# Crystals of space group P4/nmm: calculated mean nearest-neighbour distance and density

The table lists the mean nearest-neighbour distance and density of 6 crystals of space group P4/nmm, as calculated with PET-OMat-S in UPET. The mean atomic mass follows from the chemical formula alone and is not a result of the calculations.

```
crystal   mean nearest-neighbour distance (Å)  mean atomic mass (u)  density (g/cm³)
LiNiP                                  2.3540                 32.20              4.0
LiCoAs                                 2.4616                 46.93              5.4
NbMoN                                  2.1740                 67.62              8.9
LaPt2Si2                               2.6311                117.05             10.5
PrAl2Au2                               2.7269                117.76              9.4
Hf2Sb                                  2.9103                159.58             11.9
```

Among these crystals, the mean nearest-neighbour distance of Hf2Sb is the largest, at 2.9103 Å. That of NbMoN is the smallest, at 2.1740 Å. The mean nearest-neighbour distance broadly follows the mean atomic mass: where the mean atomic mass is higher, the mean nearest-neighbour distance is mostly larger too. One exception concerns NbMoN and LiNiP. The mean atomic mass is higher for NbMoN (67.62 u) than for LiNiP (32.20 u), while the mean nearest-neighbour distance of NbMoN, at 2.1740 Å, is smaller than that of LiNiP, at 2.3540 Å.